Crystals of space group Ima2, calculated density of states near the Fermi level, maximum atomic spin moment and volume per atom

Below are density of states near the Fermi level, maximum atomic spin moment and volume per atom of 7 crystals of space group Ima2. All values were calculated with PBEsol in VASP 6.6.1.

| crystal | DOS within 0.2 eV of the Fermi level (states/eV per atom) | max. spin moment of an atom (μB) | volume per atom (Å³) |
|---|---|---|---|
| FeGePb | 0.648 | 1.8 | 17.376 |
| FeSiPb | 0.547 | 1.4 | 16.314 |
| FeCoB | 0.739 | 1.9 | 8.544 |
| InFePb | 0.868 | 2.2 | 19.682 |
| FePtB | 0.737 | 2.2 | 10.552 |
| FePdB | 0.674 | 2.3 | 10.297 |
| FeNiB | 0.788 | 1.8 | 8.627 |

In this table the volume per atom and the density of states near the Fermi level show no clear relation. 3 crystals here contain lead. Their volume per atom averages 17.791 Å³, against 9.505 Å³ for the others.